Here are 10 crystals that contain yttrium. The band gap, volume per atom, density and density of states near the Fermi level in each row come from PBEsol calculations run in VASP 6.6.1.

```json
[
  {"crystal": "Li3Y", "structure": "Fm-3m", "band gap (eV)": 0.00, "volume per atom (Å³)": 22.65, "density (g/cm³)": 2.01, "DOS within 0.2 eV of the Fermi level (states/eV per atom)": 1.22},
  {"crystal": "YMg2", "structure": "cubic Laves", "band gap (eV)": 0.00, "volume per atom (Å³)": 25.31, "density (g/cm³)": 3.01, "DOS within 0.2 eV of the Fermi level (states/eV per atom)": 1.12},
  {"crystal": "YScB2N4", "structure": "P4/mmm", "band gap (eV)": 0.00, "volume per atom (Å³)": 10.66, "density (g/cm³)": 4.12, "DOS within 0.2 eV of the Fermi level (states/eV per atom)": 0.25},
  {"crystal": "YAl2Ni", "structure": "Cmcm", "band gap (eV)": 0.00, "volume per atom (Å³)": 17.36, "density (g/cm³)": 4.82, "DOS within 0.2 eV of the Fermi level (states/eV per atom)": 0.47},
  {"crystal": "LiYAgP2", "structure": "Pmmm", "band gap (eV)": 0.00, "volume per atom (Å³)": 16.66, "density (g/cm³)": 5.30, "DOS within 0.2 eV of the Fermi level (states/eV per atom)": 0.37},
  {"crystal": "Y2CuO4", "structure": "I4/mmm", "band gap (eV)": 0.00, "volume per atom (Å³)": 12.08, "density (g/cm³)": 6.00, "DOS within 0.2 eV of the Fermi level (states/eV per atom)": 0.10},
  {"crystal": "LaYCo2Si2", "structure": "P4mm", "band gap (eV)": 0.00, "volume per atom (Å³)": 18.06, "density (g/cm³)": 6.16, "DOS within 0.2 eV of the Fermi level (states/eV per atom)": 0.79},
  {"crystal": "Y2ZrNb", "structure": "Pmm2", "band gap (eV)": 0.00, "volume per atom (Å³)": 24.31, "density (g/cm³)": 6.18, "DOS within 0.2 eV of the Fermi level (states/eV per atom)": 1.20},
  {"crystal": "YMgScOs", "structure": "F-43m", "band gap (eV)": 0.00, "volume per atom (Å³)": 19.67, "density (g/cm³)": 7.35, "DOS within 0.2 eV of the Fermi level (states/eV per atom)": 0.68},
  {"crystal": "YRuBi", "structure": "half-Heusler", "band gap (eV)": 0.00, "volume per atom (Å³)": 23.68, "density (g/cm³)": 9.33, "DOS within 0.2 eV of the Fermi level (states/eV per atom)": 1.28}
]
```

Crystals with a larger volume per atom mostly have a higher density of states near the Fermi level too. YMg2 and Li3Y go against this. YMg2 has the larger volume per atom, 25.31 Å³ to 22.65 Å³, while its density of states near the Fermi level of 1.12 states/eV per atom is lower than the 1.22 states/eV per atom of Li3Y. The volume per atom ranges from 10.66 Å³ for YScB2N4 up to 25.31 Å³ for YMg2.